Films that contain potassium, calculated band gap and ionisation energy

Below are band gap and ionisation energy of 9 films that contain potassium. All values were calculated with PBEsol in VASP 6.6.1.

| crystal | crystal structure | film | band gap (eV) | ionisation energy (eV) |
|---|---|---|---|---|
| KCl(001) | rock salt | 12.4 Å | 5.0 | 6.245 |
| K2HBrO(100) | P2_1/m | 12.6 Å | 3.4 | 4.474 |
| KLaTiO4(100) | P4/nmm | 7.6 Å | 2.9 | 4.624 |
| K2SeBr2O5(11-20) | – | 12 Å, Se at the surface | 2.3 | 5.878 |
| K2HgO2(110) | I4/mmm | 8.3 Å | 2.2 | 4.206 |
| CsKS(110) | half-Heusler | 13.7 Å | 1.8 | 3.260 |
| K3Na2Bi5S10(11-20) | – | 10 Å, Na at the surface | 1.1 | 4.802 |
| K4ZnAsP(11-20) | R3m | 14.1 Å | 0.5 | 2.870 |
| K3AuGe4(100) | Pmmn | 16.4 Å | 0.2 | 3.052 |

KCl(001) has the largest band gap in the table, 5.0 eV, and K3AuGe4(100) the smallest, 0.2 eV. Crystals with a larger band gap mostly have a higher ionisation energy as well. Compare K2HBrO(100) and K2SeBr2O5(11-20): the band gap is larger for K2HBrO(100) (3.4 eV, against 2.3 eV), but the ionisation energy is lower (4.474 eV, against 5.878 eV).